Computed mean nearest-neighbour distance, net spin moment per atom and density of selected crystals that contain iron

Values of mean nearest-neighbour distance, net spin moment per atom and density were computed with PBEsol in VASP 6.6.1 for 15 crystals that contain iron. They are listed below.

| crystal | structure | mean nearest-neighbour distance (Å) | net moment per atom (μB) | density (g/cm³) |
|---|---|---|---|---|
| Al2FeCo3 | P-3m1 | 2.4181 | 0.83 | 7.11 |
| Fe2N | Pbcn | 1.8543 | 0.91 | 7.73 |
| FeCo6Ni | Pm | 2.4390 | 1.59 | 9.27 |
| InFe2 | Cmmm | 2.5211 | 0.00 | 8.94 |
| MnFeCo5Ni | P4/mmm | 2.4369 | 1.31 | 9.28 |
| La3YFe4O12 | Im-3m | 2.0502 | 0.55 | 7.03 |
| FeNi2Ir3Si3 | P3m1 | 2.3172 | 0.22 | 11.38 |
| Al2FeMo3 | P4mm | 2.5928 | 0.11 | 7.76 |
| LaTi2FeO6 | I-42m | 2.0341 | 0.33 | 5.83 |
| Fe4CoCuO8 | F-43m | 1.8998 | 0.57 | 6.07 |
| SrLa2FeO6 | R-3 | 2.0447 | 0.20 | 6.30 |
| Ca2FeClO3 | P4/nmm | 2.1667 | 0.59 | 3.74 |
| MnFe3 | P4/mmm | 2.4052 | 1.80 | 8.60 |
| Fe3Co5 | Pm | 2.3964 | 1.98 | 8.92 |
| Mn2Fe3Pd7 | Fmmm | 2.6511 | 1.57 | 10.26 |

Of all crystals in the table, Mn2Fe3Pd7 has the largest mean nearest-neighbour distance, at 2.6511 Å. Fe2N has the smallest, at 1.8543 Å. Crystals with a higher density mostly also have a larger mean nearest-neighbour distance. One exception is FeNi2Ir3Si3. Its density is higher than that of Al2FeMo3 (11.38 g/cm³ against 7.76 g/cm³), but its mean nearest-neighbour distance, 2.3172 Å, is smaller than that of Al2FeMo3, 2.5928 Å. Although Fe2N and Al2FeMo3 are close in density, at 7.73 g/cm³ and 7.76 g/cm³, their mean nearest-neighbour distance values of 1.8543 Å and 2.5928 Å are clearly different.